## Density and mean nearest-neighbour distance of crystals of space group P3m1

The 11 crystals of space group P3m1 in the table below were treated with MACE-MPA-0+D3(BJ) in MACE, and their calculated density and mean nearest-neighbour distance are listed. Mean atomic masses were computed from the chemical formulae and do not depend on the calculations.

| crystal | mean atomic mass (u) | density (g/cm³) | mean nearest-neighbour distance (Å) |
|---|---|---|---|
| TiSn2Se3S3 | 68.71 | 5.1 | 2.57 |
| Cd2TeSe | 107.85 | 5.6 | 2.71 |
| W2SeS3 | 90.47 | 8.1 | 2.43 |
| AlBN2 | 16.45 | 3.4 | 1.63 |
| Mg4Te3Se | 69.87 | 3.7 | 2.69 |
| Mo2TeSe2S | 84.92 | 6.9 | 2.53 |
| AlGaAsP | 50.65 | 3.9 | 2.40 |
| MgZn2O3 | 33.84 | 4.7 | 1.98 |
| Mg3Se2S | 43.82 | 2.9 | 2.51 |
| CaMg2BiP | 65.73 | 4.4 | 2.73 |
| ZnS | 48.72 | 4.1 | 2.33 |

The mean atomic mass and the density broadly increase together across the table. Mg4Te3Se and MgZn2O3 depart from this pattern: with 69.87 u against 33.84 u, Mg4Te3Se has the higher mean atomic mass, yet its density of 3.7 g/cm³ is lower than the 4.7 g/cm³ found for MgZn2O3. Its heavier atoms notwithstanding, Mg4Te3Se is less dense than MgZn2O3. This follows from the greater room each atom occupies in Mg4Te3Se: 31.26 Å³, against 12.05 Å³. W2SeS3 shows the highest density (8.1 g/cm³) and Mg3Se2S the lowest (2.9 g/cm³). Crystals that contain magnesium, of which there are 4, show a mean density of 3.9 g/cm³, against 5.3 g/cm³ for the rest of the table.